### Table of work function, mean nearest-neighbour distance and surface energy for films with (111) faces that contain indium

Please find below the work function, mean nearest-neighbour distance and surface energy of 7 films with (111) faces that contain indium, which I calculated with PBEsol in VASP.

```
crystal     crystal structure    film  work function (eV)  mean nearest-neighbour distance (Å)  surface energy (J/m²)
In2Au(111)       antifluorite   3.8 Å               4.153                                 2.78                   0.62
ScIn3(111)         Cu3Au type   5.1 Å               3.843                                 3.00                   0.84
In2Pt(111)       antifluorite   7.3 Å               4.126                                 2.75                   0.89
InAg3(111)         Cu3Au type   9.6 Å               4.546                                 2.90                   0.82
LuIn3(111)         Cu3Au type   5.2 Å               3.722                                 3.02                   0.88
InPt3(111)         Cu3Au type   4.6 Å               5.045                                 2.74                   1.59
In(111)                   bcc  10.7 Å               3.845                                 3.08                   0.48
```

At 3.08 Å, the mean nearest-neighbour distance of In(111) is the largest in the table. That of InPt3(111), at 2.74 Å, is the smallest. There is a general tendency for the work function to be smaller where the mean nearest-neighbour distance is larger. An exception can be seen in InAg3(111), whose mean nearest-neighbour distance (2.90 Å) is larger than that of In2Pt(111) (2.75 Å), while its work function (4.546 eV) is larger than that of In2Pt(111) (4.126 eV). For In2Pt(111) and InPt3(111), the mean nearest-neighbour distance hardly differs (2.75 Å against 2.74 Å), while the work function differs clearly (4.126 eV against 5.045 eV).